In the table, 6 crystals of two elements appear with their maximum atomic spin moment, shear modulus and density. Each value was calculated with r2SCAN in the unnamed plane-wave code.

| crystal | max. spin moment of an atom (μB) | shear modulus (GPa) | density (g/cm³) |
|---|---|---|---|
| Ni7Pd (Fm-3m) | 0.870 | 97.3 | 9.60 |
| TiZn2 (cubic Laves) | 1.047 | 79.1 | 6.70 |
| Co4W (I4/m) | 1.484 | 104.8 | 12.05 |
| FeMo (CsCl type) | 2.576 | 73.1 | 9.17 |
| Fe3As (Cu3Au type) | 2.910 | 67.2 | 7.91 |
| MnAu (CsCl type) | 4.208 | 33.4 | 12.62 |

The highest shear modulus in the table belonged to Co4W, at 104.8 GPa, while MnAu had the lowest shear modulus, at 33.4 GPa. Crystals with a larger maximum atomic spin moment mostly had a lower shear modulus, though the tendency was not strict. This did not hold for Co4W and Ni7Pd. Although the maximum atomic spin moment was larger for Co4W (1.484 μB) than for Ni7Pd (0.870 μB), the shear modulus of Co4W (104.8 GPa) was higher than that of Ni7Pd (97.3 GPa).